Change in volume per atom, substitution energy and distance to the site's neighbours of point defects in crystals that contain zirconium

The table below lists the change in volume per atom, substitution energy and distance to the site's neighbours of 9 point defects in crystals that contain zirconium, calculated with PET-OMat-S in UPET 0.3.1.

```
crystal    crystal structure                      defect  change in volume (%)  substitution energy (eV)  mean distance to neighbours (Å)
ZrHfAl4C5                R3m  Ge-doped, cell of 33 atoms                  0.02                     0.689                           1.9939
ScZr3Co8                 R3m  Lu-doped, cell of 48 atoms                  0.40                     0.262                           2.9114
Zr5TiN6                 Pmmm  Hf-doped, cell of 24 atoms                 -0.34                    -0.103                           2.2344
ZrN                rock salt  Ti-doped, cell of 32 atoms                 -1.14                     0.437                           2.2459
Cs2ZrI6                Fm-3m  Ta-doped, cell of 36 atoms                 -1.02                     2.853                           2.8004
ZrTi3Si4              Cmc2_1  As-doped, cell of 32 atoms                  0.40                     0.453                           2.6417
ZrPdAs                 P-62m  Ti-doped, cell of 27 atoms                 -0.91                     0.702                           2.9327
ZrNbC2                P4/mmm  Hf-doped, cell of 32 atoms                 -0.24                    -0.202                           2.2845
ZrTe               NiAs type  Cl-doped, cell of 36 atoms                 -1.10                     0.262                           2.8551
```

The change in volume per atom and the substitution energy show no clear relation in this table. The defects are neutral, and their energies refer to atoms exchanged with the pure elements.